### Point defects in crystals that contain tin: change in volume per atom and distance to the site's neighbours

This table gives calculated change in volume per atom and distance to the site's neighbours for 12 point defects in crystals that contain tin. All values come from GFN1-xTB calculations that we run in tblite.

```
crystal    crystal structure                                                            defect  change in volume (%)  mean distance to neighbours (Å)
Si2Ge13Sn               P3m1                                        Bi-doped, cell of 48 atoms                 0.959                            2.773
Si3GeSn2                P3m1                                                          12.5% Bi                 0.790                            2.707
Si4Ge3Sn                  Pm                                                          8.33% Bi                 1.523                            2.692
Si3Sn                  P-4m2                                                            25% In                -0.520                            2.650
Si5Ge4Sn3               P3m1                                                          16.7% Ga                -0.823                            2.558
Si3Ge4Sn                P3m1                                        Ga-doped, cell of 32 atoms                -1.072                            2.498
Si5Sn3                   R3m                                        Al-doped, cell of 32 atoms                -1.222                            2.486
Si5Ge2Sn                P3m1                                        Ga-doped, cell of 32 atoms                -1.457                            2.485
Ge11Sn                  P3m1                                         B-doped, cell of 48 atoms                -2.089                            2.263
Si7GeSn2                  Cm                                                           7.14% B                -5.505                            2.189
Si3SnC4                P-43m                                        Bi-doped, cell of 64 atoms                 0.489                            2.164
Si2Ge3Sn               I-4m2  C-doped, +1% biaxial strain in the (001) plane, cell of 30 atoms                -3.259                            2.114
```

The distance to the site's neighbours and the change in volume per atom mostly rise together: a larger distance to the site's neighbours usually comes with a larger change in volume per atom. The trend breaks for Al-doped Si5Sn3 and Bi-doped Si3SnC4. Although the distance to the site's neighbours of Al-doped Si5Sn3 is larger (2.486 Å, compared with 2.164 Å for Bi-doped Si3SnC4), the change in volume per atom of Al-doped Si5Sn3 is smaller (-1.222 %, compared with 0.489 %). With a distance to the site's neighbours of 2.189 Å for Si7GeSn2 with 7.14% B and 2.164 Å for Bi-doped Si3SnC4, the two crystals are almost equal in this respect, yet the change in volume per atom is -5.505 % for Si7GeSn2 with 7.14% B and 0.489 % for Bi-doped Si3SnC4.